We ran PBE+D3 calculations in CP2K 2026.2 on 11 crystals of two elements, and what you see in the table are the resulting density of states near the Fermi level and Fermi velocity. One thing to keep in mind: the structures were relaxed beforehand with a different method, PBEsol. The mean atomic mass column is just worked out from the formula of each crystal.

| crystal | structure | DOS within 0.2 eV of the Fermi level (states/eV per atom) | mean atomic mass (u) | mean Fermi velocity (×10⁵ m/s) |
|---|---|---|---|---|
| LaCu2 | P6/mmm | 0.58 | 89 | 5.6 |
| BaSi2 | P6/mmm | 0.52 | 64 | 5.8 |
| BaSb2 | C2/m | 0.43 | 127 | 4.9 |
| LaO | rock salt | 0.41 | 77 | 8.6 |
| Al3Ag | Cu3Au type | 0.34 | 47 | 13.1 |
| CdAu | WC type | 0.32 | 155 | 11.2 |
| AlCu | CsCl type | 0.32 | 45 | 9.1 |
| CdAg | WC type | 0.31 | 110 | 12.5 |
| AlCu | R-3m | 0.30 | 45 | 9.8 |
| LiZn | CsCl type | 0.30 | 36 | 10.6 |
| MgAu | CsCl type | 0.27 | 111 | 13.0 |

For Fermi velocity, the two ends are Al3Ag at 13.1 ×10⁵ m/s and BaSb2 at 4.9 ×10⁵ m/s. Now compare Fermi velocity with density of states near the Fermi level: crystals with a higher Fermi velocity mostly have a lower density of states near the Fermi level. If you compare Al3Ag with AlCu (R-3m), it goes against the trend. Al3Ag has the higher Fermi velocity (13.1 ×10⁵ m/s against 9.8 ×10⁵ m/s), and still its density of states near the Fermi level (0.34 states/eV per atom) is higher than that of AlCu (R-3m) (0.30 states/eV per atom).